Below are effective hole mass, transverse speed of sound, band gap and elastic constant C11 of 15 crystals that contain selenium. All values were calculated with PBE in VASP.

```
crystal,structure,hole mass (mₑ),transverse speed of sound (km/s),band gap (eV),C11 (GPa)
MgSe,rock salt,0.347,3.19,1.8,115.23
Mg2SnSe3,P-3m1,0.294,2.58,0.7,93.81
MgCd2Se2S,P-3m1,0.400,2.44,0.4,110.34
Mg3TeSeS,P3m1,0.468,2.25,1.5,68.59
Mg5Te2SeS2,I-4m2,0.747,2.22,1.9,70.94
Mg4TeSe2S,P3m1,0.501,2.20,1.6,65.75
Zn2Cd2SeS3,P3m1,0.319,2.17,1.1,85.49
Mg4TeSe3,R3m,0.493,2.13,1.5,66.53
MgPb2Se2S,P-3m1,0.193,2.03,0.6,84.29
MgPbTeSe,R3m,0.271,1.90,0.5,75.06
MgCd4Se5,R3m,0.228,1.75,0.7,69.99
Mg2Cd2Te3Se,R3m,0.293,1.70,0.7,57.60
CdPb2Se3,P-3m1,0.381,1.62,0.5,75.35
GeSe2,I-42d,0.485,1.54,1.6,28.29
SnSe2,I-42d,0.524,1.17,1.3,18.10
```

Crystals with a higher transverse speed of sound mostly have a higher elastic constant C11, with some exceptions. One exception: the transverse speed of sound of Mg4TeSe2S is higher than that of CdPb2Se3, 2.20 km/s against 1.62 km/s, yet its elastic constant C11, 65.75 GPa, is lower than 75.35 GPa. The 11 crystals that contain magnesium have a mean elastic constant C11 of 79.83 GPa, the rest 51.81 GPa.

Whether each crystal can be made is not shown by calculations of this kind, and some are known only on paper.